**Data for zirconium-doped crystals: distance to the site's neighbours and change in volume per atom**

This table holds calculated distance to the site's neighbours and change in volume per atom for 9 zirconium-doped crystals. I ran the calculations in the unnamed plane-wave code at the r2SCAN level.

| crystal | crystal structure | defect | mean distance to neighbours (Å) | change in volume (%) |
|---|---|---|---|---|
| CaB3C3 | R3m | Zr-doped, cell of 28 atoms | 2.5897 | -2.0 |
| LaY3O6 | P3m1 | Zr-doped, cell of 40 atoms | 2.1232 | -0.9 |
| Nb | bcc | Zr-doped, cell of 32 atoms | 2.9298 | 0.7 |
| HgTe | zinc blende | Zr-doped, cell of 32 atoms | 2.8255 | 0.7 |
| Nb3Sn | Pm-3n | Zr-doped, cell of 32 atoms | 3.1240 | 0.8 |
| Mo | bcc | Zr-doped, cell of 32 atoms | 2.7936 | 1.0 |
| TiS | NiAs type | Zr-doped, cell of 36 atoms | 2.5469 | 1.3 |
| Ir | fcc | Zr-doped, cell of 27 atoms | 2.7299 | 1.3 |
| Ti3Se4 | P6_3/m | Zr-doped, cell of 28 atoms | 2.6709 | 1.6 |

In this table the largest distance to the site's neighbours belongs to Zr-doped Nb3Sn, with 3.1240 Å, and the smallest distance to the site's neighbours to Zr-doped LaY3O6, with 2.1232 Å. There is no clear tendency linking the distance to the site's neighbours with the change in volume per atom among these crystals.